### Crystals of space group Cm: formation energy, mean nearest-neighbour distance and density

The table lists the formation energy, mean nearest-neighbour distance and density of 15 crystals of space group Cm. All values were calculated with PBEsol in ABINIT.

| crystal | formation energy (eV/atom) | mean nearest-neighbour distance (Å) | density (g/cm³) |
|---|---|---|---|
| CaMg2CdS4 | −1.33 | 2.483 | 2.7 |
| Mg2BeCdS4 | −1.09 | 2.282 | 3.0 |
| Be6TeS5 | −0.93 | 2.115 | 3.1 |
| Li3AlGa2O6 | −2.09 | 1.795 | 3.7 |
| Y2VGaO7 | −2.91 | 1.842 | 4.3 |
| Cs3RbSe6 | −0.82 | 2.840 | 4.5 |
| GeSnS2 | −0.36 | 2.636 | 4.9 |
| GaInAsP | −0.26 | 2.437 | 5.0 |
| Cd4SeS3 | −0.62 | 2.536 | 5.1 |
| HfAl2MoO8 | −2.78 | 1.829 | 5.3 |
| BaSrTi2O6 | −3.24 | 2.052 | 5.7 |
| HfAlGaMoO8 | −2.53 | 1.849 | 5.7 |
| HfGa2MoO8 | −2.29 | 1.868 | 6.0 |
| GeSnSe2 | −0.34 | 2.745 | 6.0 |
| GeSnTe2 | −0.19 | 2.919 | 6.5 |

Sorted by mean nearest-neighbour distance, the table starts with Li3AlGa2O6 at 1.795 Å. It ends with GeSnTe2 at 2.919 Å. Where the mean nearest-neighbour distance is larger, the formation energy is mostly higher too. An exception appears with BaSrTi2O6 and Li3AlGa2O6. With 2.052 Å, BaSrTi2O6 has the larger mean nearest-neighbour distance, while Li3AlGa2O6 has 1.795 Å. The formation energy of BaSrTi2O6, −3.24 eV/atom, is lower than the −2.09 eV/atom of Li3AlGa2O6. A further exception involves Cs3RbSe6 and GaInAsP. The mean nearest-neighbour distance is 2.840 Å for Cs3RbSe6 and 2.437 Å for GaInAsP. So Cs3RbSe6 has the larger mean nearest-neighbour distance. Its formation energy of −0.82 eV/atom is nevertheless lower than the −0.26 eV/atom of GaInAsP. The series GeSnS2 2.636 Å, GeSnSe2 2.745 Å, GeSnTe2 2.919 Å differs in one element only. That element moves down its group, and the mean nearest-neighbour distance grows with each step.